The table covers 12 crystals that contain bromine. Their formation energy and band gap were not measured but calculated, using r2SCAN+D3(BJ) as implemented in VASP 6.6.1. The mean atomic mass was worked out from the formula and was not part of the computed results.

```json
[
  {"crystal": "W4As4IBr3 (Pm)", "formation energy (eV/atom)": 0.03, "mean atomic mass (u)": 116.81, "band gap (eV)": 0.0},
  {"crystal": "SnPBr (P3m1)", "formation energy (eV/atom)": -0.28, "mean atomic mass (u)": 76.53, "band gap (eV)": 0.9},
  {"crystal": "CsBr (CsCl type)", "formation energy (eV/atom)": -2.20, "mean atomic mass (u)": 106.41, "band gap (eV)": 5.3},
  {"crystal": "CsBr (rock salt)", "formation energy (eV/atom)": -2.18, "mean atomic mass (u)": 106.41, "band gap (eV)": 5.0},
  {"crystal": "Ti4BrN4Cl3 (Fmm2)", "formation energy (eV/atom)": -1.84, "mean atomic mass (u)": 36.15, "band gap (eV)": 0.9},
  {"crystal": "TeBr2 (rutile)", "formation energy (eV/atom)": -0.32, "mean atomic mass (u)": 95.80, "band gap (eV)": 1.0},
  {"crystal": "SnBiBr (P3m1)", "formation energy (eV/atom)": -0.18, "mean atomic mass (u)": 135.86, "band gap (eV)": 0.0},
  {"crystal": "K2CaH2Br2 (P4/mmm)", "formation energy (eV/atom)": -1.39, "mean atomic mass (u)": 40.01, "band gap (eV)": 4.0},
  {"crystal": "K2SeBr3Cl3 (R-3m)", "formation energy (eV/atom)": -1.27, "mean atomic mass (u)": 55.91, "band gap (eV)": 2.2},
  {"crystal": "NbAlAs2Br2 (P2/m)", "formation energy (eV/atom)": -0.42, "mean atomic mass (u)": 71.59, "band gap (eV)": 0.0},
  {"crystal": "Rb2SeBr3Cl3 (R-3m)", "formation energy (eV/atom)": -1.31, "mean atomic mass (u)": 66.22, "band gap (eV)": 2.3},
  {"crystal": "PBr3 (P6_3)", "formation energy (eV/atom)": -0.60, "mean atomic mass (u)": 67.67, "band gap (eV)": 3.3}
]
```

Where the band gap was larger, the formation energy was mostly lower. PBr3 and Ti4BrN4Cl3 did not fit this. The band gap of PBr3 was larger (3.3 eV against 0.9 eV), but its formation energy, −0.60 eV/atom, was higher than the −1.84 eV/atom of Ti4BrN4Cl3. SnPBr compared with NbAlAs2Br2 is an exception too. Although the band gap of SnPBr is larger (0.9 eV against 0.0 eV), its formation energy is higher: −0.28 eV/atom against −0.42 eV/atom.